Maximum atomic spin moment and formation energy of crystals of four elements

This table reports the maximum atomic spin moment and formation energy of 8 crystals of four elements, calculated with PBE+U using VASP.

```
crystal,structure,max. spin moment of an atom (μB),formation energy (eV/atom)
LiMnFeO4,Imma,4.3,-1.96
MgMnFe4O8,F-43m,4.5,-1.98
KFeMo2O8,P-3m1,4.3,-2.08
Li5Cr4FeO10,R-3m,4.3,-2.32
Cs2CoPdF6,I4/mmm,2.9,-2.33
Na2MgNiF7,Imma,2.3,-2.88
Ca3Ta2NiO9,P-3m1,1.8,-3.10
Gd2TiZnO6,P2_1/c,6.8,-3.36
```

With −1.96 eV/atom, LiMnFeO4 shows the highest formation energy in the table, while the lowest formation energy, −3.36 eV/atom, belongs to Gd2TiZnO6. Comparing the maximum atomic spin moment with the formation energy across the table reveals no systematic trend. On average, crystals that contain iron (4 of them) show a formation energy of −2.08 eV/atom, and the others one of −2.92 eV/atom.